The table lists band gap and surface energy for 6 films with (110) faces that contain hydrogen, calculated with PBEsol in the unnamed code.

| crystal | crystal structure | film | band gap (eV) | surface energy (J/m²) |
|---|---|---|---|---|
| Cs2PtH3F3(110) | Fmm2 | 12.4 Å | 2.492 | 0.2 |
| LaH3(110) | Fm-3m | 7.8 Å | 0.899 | 0.8 |
| LaH2(110) | fluorite | 9.9 Å | 0.000 | 0.9 |
| Li4HN(110) | I4_1/a | 3.4 Å | 1.282 | 0.8 |
| HC2N3(110) | Cmc2_1 | 7.7 Å | 3.015 | 0.4 |
| LiH(110) | rock salt | 7.0 Å | 2.695 | 0.8 |

The surface energy ranges from 0.2 J/m² for Cs2PtH3F3(110) to 0.9 J/m² for LaH2(110). In most pairs of crystals, the one with the larger band gap has the lower surface energy. A departure from this pattern is seen for HC2N3(110) and Cs2PtH3F3(110). Their band gaps are 3.015 eV and 2.492 eV, so HC2N3(110) has the larger band gap, but the surface energies are 0.4 J/m² and 0.2 J/m², so the surface energy of HC2N3(110) is higher.